Elastic constant C12 and mean nearest-neighbour distance of crystals of space group R3m

The table lists the elastic constant C12 and mean nearest-neighbour distance of 11 crystals of space group R3m, calculated with PET-OMat-S in UPET 0.3.1.

| crystal | C12 (GPa) | mean nearest-neighbour distance (Å) |
|---|---|---|
| AgInTe2 | 33 | 2.805 |
| Al2In5Sb2P5 | 35 | 2.534 |
| Si9Ge2Sn3 | 36 | 2.454 |
| CdSiAs2 | 50 | 2.440 |
| MgGeAsP | 56 | 2.453 |
| InBPN | 60 | 1.820 |
| Ta2Si3C5 | 93 | 1.958 |
| TiSi4C5 | 98 | 1.907 |
| HfWMoC2 | 123 | 2.162 |
| ZrTi2Cr2N5 | 162 | 2.113 |
| Al2InB2N5 | 220 | 1.724 |

Crystals with a higher elastic constant C12 tend to have a smaller mean nearest-neighbour distance. The tendency does not hold for HfWMoC2 and InBPN. Although HfWMoC2 has a higher elastic constant C12, 123 GPa against 60 GPa, its mean nearest-neighbour distance of 2.162 Å is larger than the 1.820 Å of InBPN. Another exception concerns ZrTi2Cr2N5 and TiSi4C5. The elastic constant C12 of ZrTi2Cr2N5 is higher (162 GPa against 98 GPa), but its mean nearest-neighbour distance is larger (2.113 Å against 1.907 Å for TiSi4C5). Of all entries, AgInTe2 has the largest mean nearest-neighbour distance (2.805 Å) and Al2InB2N5 the smallest mean nearest-neighbour distance (1.724 Å).